For 12 films that contain germanium, the work function and mean nearest-neighbour distance were calculated with PBEsol, using VASP, and are collected in the table that follows.

```json
[
  {"crystal": "LaNi2Ge2(100)", "crystal structure": "I4/mmm", "film": "8.3 Å", "work function (eV)": 3.942, "mean nearest-neighbour distance (Å)": 2.4484},
  {"crystal": "ZnGeN2(10-10)", "crystal structure": "R-3m", "film": "4.3 Å", "work function (eV)": 4.932, "mean nearest-neighbour distance (Å)": 1.9308},
  {"crystal": "LaYAl4Ge4(11-20)", "crystal structure": "–", "film": "8 Å, Y at the surface", "work function (eV)": 3.916, "mean nearest-neighbour distance (Å)": 2.6278},
  {"crystal": "W2Si3Ge(010)", "crystal structure": "Amm2", "film": "6.9 Å", "work function (eV)": 4.407, "mean nearest-neighbour distance (Å)": 2.5325},
  {"crystal": "Ti2SiGe3(100)", "crystal structure": "C2", "film": "8.6 Å", "work function (eV)": 4.274, "mean nearest-neighbour distance (Å)": 2.5662},
  {"crystal": "NiPdGe(100)", "crystal structure": "Pmn2_1", "film": "3.9 Å", "work function (eV)": 4.815, "mean nearest-neighbour distance (Å)": 2.4113},
  {"crystal": "Ge2Sb2Te5(010)", "crystal structure": "Cm", "film": "9.0 Å", "work function (eV)": 4.660, "mean nearest-neighbour distance (Å)": 2.7946},
  {"crystal": "NiGe(010)", "crystal structure": "Pnma", "film": "3.5 Å", "work function (eV)": 4.914, "mean nearest-neighbour distance (Å)": 2.3559},
  {"crystal": "Al3Au4Ge(001)", "crystal structure": "–", "film": "12 Å, Ge at the surface", "work function (eV)": 4.514, "mean nearest-neighbour distance (Å)": 2.5745},
  {"crystal": "PdPtSiGe(010)", "crystal structure": "P2_1/m", "film": "7.2 Å", "work function (eV)": 4.758, "mean nearest-neighbour distance (Å)": 2.4069},
  {"crystal": "TiNiGe2(100)", "crystal structure": "Pmn2_1", "film": "5.8 Å", "work function (eV)": 4.521, "mean nearest-neighbour distance (Å)": 2.4777},
  {"crystal": "Pd5PtGe3(010)", "crystal structure": "Amm2", "film": "11.5 Å", "work function (eV)": 4.755, "mean nearest-neighbour distance (Å)": 2.4741}
]
```

On the whole, crystals with a larger work function have a smaller mean nearest-neighbour distance. One exception is Ge2Sb2Te5(010). Its work function of 4.660 eV exceeds the 3.942 eV of LaNi2Ge2(100), while its mean nearest-neighbour distance, at 2.7946 Å, is larger than that of LaNi2Ge2(100), at 2.4484 Å. A comparison of ZnGeN2(10-10) and NiGe(010) is instructive. Their work functions nearly coincide, at 4.932 eV and 4.914 eV, while their mean nearest-neighbour distances are 1.9308 Å and 2.3559 Å.